**Data memo: distance to the site's neighbours and change in volume per atom of point defects in crystals that contain aluminium**

Calculations with PBEsol in VASP 6.6.1 gave the distance to the site's neighbours and change in volume per atom shown below for 15 point defects in crystals that contain aluminium.

| crystal | crystal structure | defect | mean distance to neighbours (Å) | change in volume (%) |
|---|---|---|---|---|
| Al4CuRu | I422 | Si-doped, cell of 24 atoms | 2.94 | -0.9 |
| Ti3AlC | Pm-3m | Si-doped, cell of 40 atoms | 2.88 | -0.6 |
| Al3Ga | Cmmm | Si-doped, cell of 32 atoms | 2.84 | -0.4 |
| Ti3Al | P6_3/mmc | Si-doped, cell of 24 atoms | 2.78 | -1.2 |
| AlGa3Sb4 | Pmm2 | Te-doped, cell of 32 atoms | 2.75 | 1.2 |
| Al5InSb6 | Pm | 8.33% Sn | 2.68 | 0.0 |
| Zn3Al2S6 | R3 | In-doped, cell of 33 atoms | 2.61 | 3.1 |
| Al2CoRu | I4/mmm | 12.5% Pt | 2.57 | 0.4 |
| Al2GaP3 | P3m1 | Hg-doped, cell of 24 atoms | 2.50 | 1.5 |
| Al2Cu | antifluorite | 12.5% Ge | 2.49 | 0.2 |
| TiAl2Mo3C2 | P3m1 | N-doped, cell of 32 atoms | 2.08 | -0.3 |
| AlBP2 | C2/m | 25% Ge | 2.04 | 2.2 |
| Y3AlO6 | R3 | Co-doped, cell of 40 atoms | 2.04 | 1.0 |
| LaYAl2O6 | R32 | Mg-doped, cell of 40 atoms | 2.01 | 1.6 |
| Al2B3N5 | Cm | 11.1% Si | 1.76 | 3.0 |

Crystals with a larger distance to the site's neighbours mostly have a smaller change in volume per atom. The tendency does not hold for In-doped Zn3Al2S6 and Co-doped Y3AlO6. Although In-doped Zn3Al2S6 has the larger distance to the site's neighbours, 2.61 Å against 2.04 Å, its change in volume per atom of 3.1 % is larger than the 1.0 % of Co-doped Y3AlO6. Likewise, Te-doped AlGa3Sb4 and N-doped TiAl2Mo3C2 do not follow the tendency: although the distance to the site's neighbours of Te-doped AlGa3Sb4 (2.75 Å) is larger than that of N-doped TiAl2Mo3C2 (2.08 Å), the change in volume per atom of Te-doped AlGa3Sb4 (1.2 %) is larger than that of N-doped TiAl2Mo3C2 (-0.3 %). Mean change in volume per atom: -0.7 % for the 3 crystals that contain titanium, 1.1 % for the rest. In-doped Zn3Al2S6 has the largest change in volume per atom in the table, 3.1 %, and Si-doped Ti3Al the smallest, -1.2 %. Si-doped Ti3Al and Te-doped AlGa3Sb4 have nearly the same distance to the site's neighbours (2.78 Å and 2.75 Å) but clearly different changes in volume per atom (-1.2 % and 1.2 %).